We begin with a table of 19 elemental crystals. It shows the volume per atom and density of each crystal, calculated in GPAW with PBEsol+D3.

| crystal | structure | volume per atom (Å³) | density (g/cm³) |
|---|---|---|---|
| C | C2/m | 8.43 | 2.37 |
| Sr | fcc | 51.17 | 2.84 |
| C | P6_3/mmc | 5.58 | 3.57 |
| Ti | hcp | 16.04 | 4.96 |
| Ti | fcc | 15.91 | 5.00 |
| Ga | Cmcm | 19.61 | 5.90 |
| Sb | R-3m | 29.36 | 6.89 |
| Sb | Pm-3m | 28.35 | 7.13 |
| Sn | I4_1/amd | 26.33 | 7.49 |
| Sn | Immm | 25.81 | 7.64 |
| In | fcc | 24.74 | 7.71 |
| Sn | bcc | 25.27 | 7.80 |
| Sb | bcc | 25.52 | 7.92 |
| Zn | fcc | 13.46 | 8.07 |
| Bi | bcc | 29.27 | 11.86 |
| Pb | bcc | 28.68 | 12.00 |
| Pd | bcc | 14.28 | 12.38 |
| Pd | fcc | 14.12 | 12.52 |
| Pt | fcc | 14.62 | 22.16 |

The density ranges from 2.37 g/cm³ for C (C2/m) to 22.16 g/cm³ for Pt. In this table, volume per atom and density show no clear relation to each other. Density can be written as the mean atomic mass divided by the volume per atom. Using u for the mass and Å³ for the volume, the density in g/cm³ is this ratio times 1.6605.